# Volume per atom and density of crystals of two elements

Calculations with PBEsol in VASP give the volume per atom and density of 13 crystals of two elements, collected in the table below. Of all the numbers in the table, only the mean atomic mass is fixed by the formula instead of calculated.

```
crystal   structure  mean atomic mass (u)  volume per atom (Å³)  density (g/cm³)
BN           P4/mmm                 12.41                  9.34             2.21
CoSi2        P4/mmm                 38.37                 12.32             5.17
TiNi         P2_1/m                 53.28                 13.25             6.68
IrRu           R-3m                146.64                 13.70            17.77
AgO            Cccm                 61.93                 14.25             7.22
Al3Cu2         C2/m                 41.61                 14.55             4.75
Ir2Ru5           P1                127.11                 14.80            14.26
W7S16            P1                 78.25                 18.45             7.04
PtSe2          Ibam                117.67                 20.80             9.39
Sc3Al    Cu3Au type                 40.46                 20.97             3.20
TlS       CsCl type                118.22                 21.70             9.05
CuI        P6_3/mmc                 95.22                 27.72             5.70
Y3Mg          Fm-3m                 72.76                 28.63             4.22
```

As a rule, mean atomic mass and density rise together in this table. CuI and AgO go against this tendency. CuI has the higher mean atomic mass (95.22 u against 61.93 u), yet its density is lower than that of AgO: 5.70 g/cm³ compared with 7.22 g/cm³. Despite the heavier atoms of CuI, its density falls below that of AgO. The reason is that each of its atoms takes up 27.72 Å³, compared with 14.25 Å³ for AgO.